### Electron affinity, mean nearest-neighbour distance, band gap and surface energy for films with (10-10) faces

The data set covers 13 films with (10-10) faces. For each crystal it gives electron affinity, mean nearest-neighbour distance, band gap and surface energy, calculated with PBEsol using GPAW.

| crystal | crystal structure | film | electron affinity (eV) | mean nearest-neighbour distance (Å) | band gap (eV) | surface energy (J/m²) |
|---|---|---|---|---|---|---|
| AlF3(10-10) | R-3c | 7.1 Å | 3.689 | 1.726 | 6.06 | 0.967 |
| KTlCl2(10-10) | P-3m1 | 15.0 Å | 2.514 | 3.029 | 3.58 | 0.148 |
| RbZnBr3(10-10) | P6_3/mmc | 19.1 Å | 2.525 | 2.788 | 3.12 | 0.086 |
| AlN(10-10) | wurtzite | 5.4 Å | 3.165 | 1.801 | 2.59 | 2.183 |
| AlP(10-10) | wurtzite | 10.0 Å | 3.981 | 2.325 | 1.74 | 0.871 |
| ZnBe3Cd2Te3Se3(10-10) | P31m | 12.2 Å | 3.739 | 2.335 | 1.70 | 0.342 |
| Rb2LiRhCl6(10-10) | P-3m1 | 17.9 Å | 3.556 | 2.557 | 1.63 | 0.115 |
| CdS(10-10) | wurtzite | 10.7 Å | 4.500 | 2.465 | 1.42 | 0.394 |
| CuCl(10-10) | wurtzite | 9.7 Å | 4.211 | 2.261 | 1.24 | -0.093 |
| CdTe(10-10) | wurtzite | 15.8 Å | 4.114 | 2.768 | 1.13 | 0.249 |
| BP(10-10) | wurtzite | 8.3 Å | 4.516 | 1.899 | 0.61 | 1.671 |
| ZnTe(10-10) | P6_3mc | 12.4 Å | 3.941 | 2.552 | 0.47 | 0.561 |
| SiGe5C6(10-10) | P31m | 14.3 Å | 4.223 | 1.743 | 0.29 | 1.027 |

Crystals with a larger band gap mostly have a smaller electron affinity. CdS(10-10) and ZnTe(10-10) run against this tendency. The band gap of CdS(10-10) is larger, at 1.42 eV against 0.47 eV. Yet its electron affinity is larger, at 4.500 eV against 3.941 eV. The band gap ranges from 0.29 eV for SiGe5C6(10-10) to 6.06 eV for AlF3(10-10). The mean band gap is 3.46 eV for the 3 crystals that contain aluminium. For the remaining crystals it is 1.52 eV.